### Calculated surface energy and mean nearest-neighbour distance for films that contain iridium

This page collects the surface energy and mean nearest-neighbour distance of 14 films that contain iridium, as calculated with PET-MAD-S 1.6 in UPET.

| crystal | crystal structure | film | surface energy (J/m²) | mean nearest-neighbour distance (Å) |
|---|---|---|---|---|
| CuIrGe2(010) | Pnnm | 13.1 Å | 1.249 | 2.467 |
| Ir2B3(100) | C2/m | 20.9 Å | 1.354 | 1.988 |
| ZnIrRuSn(110) | P4mm | 4.4 Å | 1.422 | 2.599 |
| BaIr2B2(101) | I4/mmm | 3.7 Å | 1.490 | 2.246 |
| PdIrGe(100) | P4/nmm | 3.9 Å | 1.590 | 2.446 |
| Ti3In3Ir2(10-10) | P-62m | 12.6 Å | 1.932 | 2.676 |
| PtIr3(0001) | P6_3/mmc | 6.7 Å | 2.192 | 2.681 |
| IrRuGe2(010) | Pmn2_1 | 11.8 Å | 2.240 | 2.476 |
| AlIr(11-20) | R-3m | 8.4 Å | 2.319 | 2.530 |
| Ir3Mo(111) | Cu3Au type | 11.1 Å | 2.614 | 2.647 |
| IrSi(100) | Pnma | 8.3 Å | 2.650 | 2.357 |
| TiIrSi(010) | Pnma | 7.7 Å | 2.776 | 2.409 |
| IrO2(001) | rutile | 7.9 Å | 2.937 | 1.924 |
| IrMo(110) | Pmma | 10.6 Å | 3.270 | 2.627 |

- The mean nearest-neighbour distance is largest for PtIr3(0001) and smallest for IrO2(001), at 2.681 Å and 1.924 Å respectively.
- Set against each other, the mean nearest-neighbour distance and the surface energy of these crystals show no clear connection.
- CuIrGe2(010) and IrRuGe2(010) have almost the same mean nearest-neighbour distance (2.467 Å and 2.476 Å), but their surface energy differs clearly: 1.249 J/m² against 2.240 J/m².